# Debye temperature, Young's modulus and band gap: crystals that contain aluminium

Here are 11 crystals that contain aluminium. The Debye temperature, Young's modulus and band gap in each row come from PBE calculations run in the unnamed plane-wave code.

```
crystal                    elastic Debye temperature (K)  Young's modulus (GPa)  band gap (eV)
YAlIn2 (P4/mmm)                                      262                   80.0          0.000
SrAl2 (cubic Laves)                                  385                   89.2          0.000
AlIn2P3 (P3m1)                                       342                   90.1          1.010
Y2Al5In (I4/mmm)                                     430                  132.4          0.000
ScAlB2N4 (P-42m)                                     749                  201.6          2.156
AlRu4Ge3 (Im-3m)                                     394                  208.7          0.000
AlRuO3 (cubic perovskite)                            575                  210.2          0.000
Al3GaO6 (R-3)                                        794                  277.2          4.519
Al2O3 (R-3)                                          915                  305.7          5.651
Al3GaB2N6 (Cm)                                       905                  320.0          3.949
YAlO3 (cubic perovskite)                             770                  334.1          2.860
```

The Debye temperature ranges from 262 K for YAlIn2 up to 915 K for Al2O3. Crystals with a higher Debye temperature mostly have a higher Young's modulus too. Compare Al2O3 and YAlO3. The Debye temperature of Al2O3 is higher, 915 K against 770 K, but its Young's modulus is lower: 305.7 GPa against 334.1 GPa. The 3 crystals that contain indium have a mean Debye temperature of 345 K. The others average 686 K.